# Calculated lattice parameter b and shear modulus for crystals of space group P2/m that contain selenium

Here we look at 18 crystals of space group P2/m that contain selenium. Their lattice parameter b and shear modulus were calculated with MACE-MPA-0 in MACE 0.3.16 and are given in the table.

```
crystal,b (Å),shear modulus (GPa)
IrMoTe2Se2,3.86,42
TaNbSe5,4.05,6
Pb6SeS5,4.28,24
HfMoTe2Se2,3.66,18
Sn4Pb2Se3S3,4.27,21
Mg3Sn3Se2S4,3.97,21
NaLiV2Se4,3.74,19
Pb4TeSeS2,4.39,22
OsMoTe2Se2,3.81,41
NiCuSe2S2,3.69,26
HfWTe2Se2,3.59,17
Pb4Te2SeS,4.49,22
Ge4Te2SeS,4.11,33
Pb8TeSe6S,4.42,21
Zn4Te2SeS,3.87,27
Ge2Sn4Se3S3,4.10,23
Sn4Te2SeS,4.39,20
ScInSeO2,3.45,39
```

For these crystals, the shear modulus and the lattice parameter b seem to vary independently of each other. The series Ge4Te2SeS 4.11 Å, Sn4Te2SeS 4.39 Å, Pb4Te2SeS 4.49 Å swaps one element for the next one down its group, and each step raises the lattice parameter b.